# Calculated transverse speed of sound, minimum optical phonon frequency and elastic constant C44 for crystals that contain oxygen

Below are the transverse speed of sound, minimum optical phonon frequency and elastic constant C44 of 7 crystals that contain oxygen. The calculations used r2SCAN+D3(BJ)-ATM as implemented in the unnamed code.

\begin{tabular}{lrrrr}
\hline
crystal & structure & transverse speed of sound (km/s) & min. optical phonon at Γ (cm⁻¹) & C44 (GPa) \\
\hline
SiO2 & rutile & 7.3 & 231 & 260 \\
GeO2 & rutile & 4.9 & 165 & 160 \\
ScAlO3 & R3c & 5.2 & 243 & 111 \\
ScInO3 & R3c & 3.7 & 147 & 78 \\
SnSiO4 & F-43m & 3.0 & -120 & 38 \\
TiSiO4 & F-43m & 3.8 & -39 & 36 \\
LiAuO & I4/mmm & 1.7 & 53 & 16 \\
\hline
\end{tabular}

ScAlO3 has the highest minimum optical phonon frequency in the table, 243 cm⁻¹, and SnSiO4 has the lowest minimum optical phonon frequency, -120 cm⁻¹. Crystals with a higher minimum optical phonon frequency mostly have a higher transverse speed of sound as well. ScAlO3 and SiO2 go against this tendency. ScAlO3 has the higher minimum optical phonon frequency (243 cm⁻¹ against 231 cm⁻¹), yet its transverse speed of sound is lower: 5.2 km/s against 7.3 km/s. The mean minimum optical phonon frequency is 24 cm⁻¹ among the 3 crystals that contain silicon and 152 cm⁻¹ among the rest. Read a negative phonon frequency in this table as an imaginary one. An imaginary frequency means that this form of the structure is not stable.